Minimum direct gaps of crystals with the half-Heusler structure

We ran PBE calculations in VASP 6.6.1 on 6 crystals with the half-Heusler structure, and the table shows the resulting minimum direct gaps. The crystal structures used here had been relaxed beforehand with PBEsol. The mean atomic mass is not a result of the calculations but follows directly from the chemical formula.

| crystal | mean atomic mass (u) | minimum direct gap (eV) |
|---|---|---|
| CaHF | 20.0 | 5.12 |
| TiNiSi | 44.9 | 1.28 |
| ZrPtGe | 119.6 | 1.89 |
| YPtSb | 135.2 | 0.39 |
| ScNiSb | 75.1 | 1.26 |
| HfNiSi | 88.4 | 1.12 |

The minimum direct gap and the mean atomic mass broadly move in opposite directions here, with a larger minimum direct gap typically paired with a lower mean atomic mass. The tendency does not hold for ZrPtGe and ScNiSb. Although the minimum direct gap of ZrPtGe is larger (1.89 eV against 1.26 eV), its mean atomic mass is higher than that of ScNiSb (119.6 u against 75.1 u).